Distance to the site's neighbours and change in volume per atom of manganese-doped crystals that contain iron

Here we turn to 8 manganese-doped crystals that contain iron. Their distance to the site's neighbours and change in volume per atom, as calculated with r2SCAN+rVV10 in the unnamed code, are listed in the table that follows.

```
crystal   crystal structure                      defect  mean distance to neighbours (Å)  change in volume (%)
BiFeO3                  R3c  Mn-doped, cell of 30 atoms                             2.10                  -3.0
FePt3                P4/mmm  Mn-doped, cell of 32 atoms                             2.76                   0.3
FeNi3            Cu3Au type  Mn-doped, cell of 32 atoms                             2.52                   1.1
Zr2Fe                I4/mcm  Mn-doped, cell of 24 atoms                             2.73                   0.2
AlFeCo2             Heusler  Mn-doped, cell of 32 atoms                             2.52                   1.5
FeSi              CsCl type  Mn-doped, cell of 32 atoms                             2.35                   0.0
AlFeO3                  R32  Mn-doped, cell of 40 atoms                             1.99                  -0.1
Fe4Co3Ni              Im-3m  Mn-doped, cell of 32 atoms                             2.46                   0.2
```

The table suggests that the change in volume per atom generally follows the distance to the site's neighbours: crystals whose distance to the site's neighbours is larger mostly have a change in volume per atom that is larger too. Mn-doped FePt3 is one case that doesn't fit. Its distance to the site's neighbours of 2.76 Å is larger than the 2.52 Å of Mn-doped AlFeCo2. Its change in volume per atom of 0.3 % is smaller than the 1.5 % of Mn-doped AlFeCo2. The change in volume per atom is largest for Mn-doped AlFeCo2, where it reaches 1.5 %, and smallest for Mn-doped BiFeO3, where it comes to -3.0 %.